Films with (001) faces: calculated ionisation energy and electron affinity

We report the ionisation energy and electron affinity of 9 films with (001) faces. Every value results from a calculation with optB88-vdW in SIESTA. The crystal structures come from a prior relaxation with PBE.

| crystal | crystal structure | film | ionisation energy (eV) | electron affinity (eV) |
|---|---|---|---|---|
| ZnSnO3(001) | C2/m | 6.0 Å | 7.664 | 5.84 |
| KNa2I3(001) | – | 11 Å, Na at the surface | 5.972 | 2.52 |
| Rb2KI3(001) | – | 11 Å, Rb at the surface | 5.296 | 1.16 |
| HfTiO4(001) | C2/m | 6.5 Å | 8.531 | 4.73 |
| Cs2KI3(001) | – | 11 Å, Cs at the surface | 4.804 | 0.54 |
| BaWO4(001) | I4_1/a | 12.9 Å | 6.788 | 2.39 |
| KI(001) | – | 11 Å, K at the surface | 5.527 | 1.42 |
| ScN(001) | rock salt | 9.0 Å | 3.494 | 3.37 |
| ZrGeO4(001) | I4_1/a | 5.3 Å | 7.428 | 4.06 |

A larger electron affinity mostly goes with a higher ionisation energy in this set. Compared with KI(001), ScN(001) has a larger electron affinity (3.37 eV against 1.42 eV), yet a lower ionisation energy (3.494 eV against 5.527 eV), contrary to the trend. HfTiO4(001) has the highest ionisation energy in the table (8.531 eV), and ScN(001) has the lowest ionisation energy (3.494 eV). Averaged over the 4 crystals that contain oxygen, the ionisation energy is 7.603 eV. The other crystals give a mean of 5.019 eV.